The table lists the minimum direct gap and effective hole mass of 9 crystals of space group Amm2, calculated with PBE in CP2K. The structures entering these calculations are those obtained earlier by relaxation with PBEsol.

<table>
<tr><th>crystal</th><th>minimum direct gap (eV)</th><th>hole mass (mₑ)</th></tr>
<tr><td>Ga3AlN4</td><td>2.2</td><td>0.49</td></tr>
<tr><td>ScNbPb2O6</td><td>2.6</td><td>0.54</td></tr>
<tr><td>Zr2TiGe3O9</td><td>2.7</td><td>0.78</td></tr>
<tr><td>PbPN3</td><td>0.5</td><td>0.84</td></tr>
<tr><td>GePN3</td><td>1.1</td><td>0.85</td></tr>
<tr><td>KLaHf2O6</td><td>3.9</td><td>1.29</td></tr>
<tr><td>Sr2HfPbO6</td><td>1.5</td><td>1.91</td></tr>
<tr><td>TaSbO5</td><td>1.6</td><td>2.05</td></tr>
<tr><td>Mg2CrMoO8</td><td>2.6</td><td>2.50</td></tr>
</table>

The table shows no clear relation between minimum direct gap and effective hole mass. The largest effective hole mass in the table belongs to Mg2CrMoO8, the smallest effective hole mass to Ga3AlN4.

These calculations leave open whether all the crystals can be made, and a number of them exist only on paper.